### Calculated density, band gap and lattice parameter c for a set of crystals of space group C222 that contain nitrogen

The table lists density, band gap and lattice parameter c for 12 crystals of space group C222 that contain nitrogen, calculated at the PBEsol level with VASP.

| crystal | density (g/cm³) | band gap (eV) | c (Å) |
|---|---|---|---|
| Ta4W4SiCN4 | 14.938 | 0.00 | 6.24 |
| Ta4Nb4SiCN4 | 11.057 | 0.00 | 6.41 |
| Zr4Ta4SiCN4 | 10.219 | 0.00 | 6.60 |
| Li2Ta3NbIn2N8 | 9.728 | 0.00 | 6.17 |
| Y3AlIn4N8 | 7.040 | 0.90 | 6.66 |
| Y3AlGaIn3N8 | 6.832 | 0.71 | 6.62 |
| Y3AlGa3InN8 | 6.459 | 1.71 | 6.63 |
| Y3AlGa4N8 | 6.229 | 1.77 | 6.60 |
| Y2Sc5InN8 | 5.360 | 0.39 | 6.52 |
| Y2Sc5GaN8 | 5.108 | 0.23 | 6.47 |
| Ti8CN3 | 4.832 | 0.00 | 5.84 |
| Ti8C3N | 4.660 | 0.00 | 5.92 |

A larger lattice parameter c tends to go with a larger band gap. Counter to this, the band gap of Zr4Ta4SiCN4 (0.00 eV) is smaller than that of Y2Sc5GaN8 (0.23 eV), although Zr4Ta4SiCN4 has the larger lattice parameter c (6.60 Å against 6.47 Å). A mean lattice parameter c of 6.58 Å holds for the 6 crystals that contain yttrium, compared with 6.20 Å for the others.